Electron affinity, ionisation energy and minimum direct gap in films that contain mercury, computed values

This table holds the electron affinity, ionisation energy and minimum direct gap of 9 films that contain mercury. The numbers come from PBEsol calculations run in Quantum ESPRESSO 7.5.

\begin{tabular}{lrrrrr}
\hline
crystal & crystal structure & film & electron affinity (eV) & ionisation energy (eV) & minimum direct gap (eV) \\
\hline
Cd4HgSe4S(11-20) & R3m & 8.6 Å & 4.485 & 5.6 & 1.2 \\
Zn3HgS4(11-20) & P3m1 & 3.9 Å & 3.679 & 6.2 & 2.5 \\
Mg3Zn2HgO6(100) & C2 & 14.7 Å & 4.734 & 5.9 & 1.2 \\
HgSnN2(11-20) & P3m1 & 5.3 Å & 4.970 & 5.3 & 0.6 \\
CdHgS2(10-10) & P6\_3mc & 7.2 Å & 4.902 & 5.7 & 0.8 \\
MgZnHg3Te5(100) & Imm2 & 6.8 Å & 4.014 & 5.0 & 1.0 \\
Zn2HgTe2Se(11-20) & P3m1 & 4.3 Å & 3.505 & 5.4 & 1.9 \\
MgZnHgS3(11-20) & P3m1 & 4.0 Å & 3.599 & 6.4 & 2.8 \\
Hg5Te4Se(010) & Cm & 9.1 Å & 4.377 & 5.0 & 0.6 \\
\hline
\end{tabular}

Split the table into two groups. The 5 crystals that contain zinc have a mean minimum direct gap of 1.9 eV. The rest have a mean of 0.8 eV. Compare the ionisation energy and minimum direct gap columns. Mostly, where the ionisation energy is higher, the minimum direct gap is larger too. Not all crystals follow it. CdHgS2(10-10) has a higher ionisation energy than Zn2HgTe2Se(11-20), 5.7 eV versus 5.4 eV. Its minimum direct gap, however, is smaller: 0.8 eV versus 1.9 eV.